The table below lists the defect formation energy and outward shift of the neighbours of 7 point defects in crystals that contain gallium, calculated with SevenNet-l3i5 in SevenNet.

```
crystal       crystal structure                                      defect  defect formation energy (eV)  mean outward shift of neighbours (Å)
Al2Ga3Sb3As2               Imm2         Ga-on-Al antisite, cell of 30 atoms                           0.1                                   0.0
Ga5InAsP5                  P3m1         As-on-In antisite, cell of 48 atoms                           0.9                                  -0.1
Ga2AsN                      R3m         Ga-on-As antisite, cell of 28 atoms                           1.0                                   0.0
Ga3InSb2As2                Amm2  Ga vacancy (site 1 of 2), cell of 31 atoms                           1.3                                  -0.2
Ga4AsPN2                   P3m1          Ga-on-P antisite, cell of 32 atoms                           1.6                                   0.1
Al3Ga5As8                  P3m1  Ga vacancy (site 4 of 5), cell of 47 atoms                           2.3                                  -0.3
Al4GaInN6                    Cm  Al vacancy (site 1 of 4), cell of 23 atoms                           9.5                                   0.2
```

The smallest outward shift of the neighbours belongs to the Ga vacancy in Al3Ga5As8, at -0.3 Å. The largest belongs to the Al vacancy in Al4GaInN6, at 0.2 Å. Comparing the defect formation energy with the outward shift of the neighbours, there is no clear relation between them for this set of crystals. The 3 crystals that contain nitrogen have a mean outward shift of the neighbours of 0.1 Å, the others one of -0.1 Å.

All defects here are neutral. Their energies refer to atoms exchanged with the pure elements.